Below are 10 crystals of space group Cm that contain nitrogen. For each, the band gap and effective hole mass were calculated with r2SCAN+rVV10, using VASP. Each structure had first been relaxed with a different method, PBEsol.

| crystal | band gap (eV) | hole mass (mₑ) |
|---|---|---|
| ScAl2GaN4 | 3.535 | 2.14 |
| YAl2GaN4 | 2.595 | 1.66 |
| YSc3B2N6 | 2.404 | 1.50 |
| Al2GaIn2N5 | 1.535 | 0.94 |
| YSc2In2N5 | 1.613 | 0.56 |
| Al2Ga3N5 | 3.042 | 0.51 |
| AlGaInN3 | 1.728 | 0.49 |
| B2PN | 1.304 | 0.47 |
| B4P3N | 0.476 | 0.34 |
| B4PN3 | 1.473 | 0.33 |

The band gap and the effective hole mass tend to rise together. Where the band gap is larger, the effective hole mass is mostly larger too. Not every pair follows this. Al2Ga3N5 has a band gap of 3.042 eV, and YSc3B2N6 one of 2.404 eV. The effective hole mass of Al2Ga3N5 is smaller, however, at 0.51 mₑ compared with 1.50 mₑ. The 3 crystals that contain phosphorus have a mean effective hole mass of 0.38 mₑ. For the others, the mean is 1.11 mₑ.